# A table of lattice parameter c and minimum direct gap for crystals of space group P3m1 that contain hydrogen

We calculated the lattice parameter c and minimum direct gap for 11 crystals of space group P3m1 that contain hydrogen, using r2SCAN in GPAW, and collected the results in the table that follows. The mean atomic mass is just the formula worked out, not something the calculations produce.

```
crystal   c (Å)  mean atomic mass (u)  minimum direct gap (eV)
KYMgH6    3.882                  17.6                    2.777
KLaMgH6   4.155                  23.2                    3.354
KMgBiH6   4.332                  30.9                    3.287
CsMgBiH6  4.636                  41.4                    3.429
CaGaSiH   4.775                  34.7                    1.601
SrAlGeH   4.997                  47.1                    1.558
SrGaSiH   5.000                  46.6                    1.512
SrGaGeH   5.009                  57.7                    0.958
SrGaSnH   5.172                  69.3                    0.945
BaGaGeH   5.272                  70.2                    0.511
BaAlGeH   5.274                  59.5                    1.447
```

If you run down the column, BaAlGeH has the largest lattice parameter c at 5.274 Å, and KYMgH6 has the smallest at 3.882 Å. Looking across the table, a larger lattice parameter c tends to come with a higher mean atomic mass. The tendency does not hold for every pair. CaGaSiH has the larger lattice parameter c (4.775 Å against 4.636 Å for CsMgBiH6), yet its mean atomic mass of 34.7 u is lower than that of CsMgBiH6, at 41.4 u. Of the crystals here, 3 contain potassium. Their mean lattice parameter c is 4.123 Å, against 5.017 Å for the others. The series SrGaSiH 5.000 Å, SrGaGeH 5.009 Å, SrGaSnH 5.172 Å swaps a single element for the next one down its group, and the lattice parameter c goes up each time.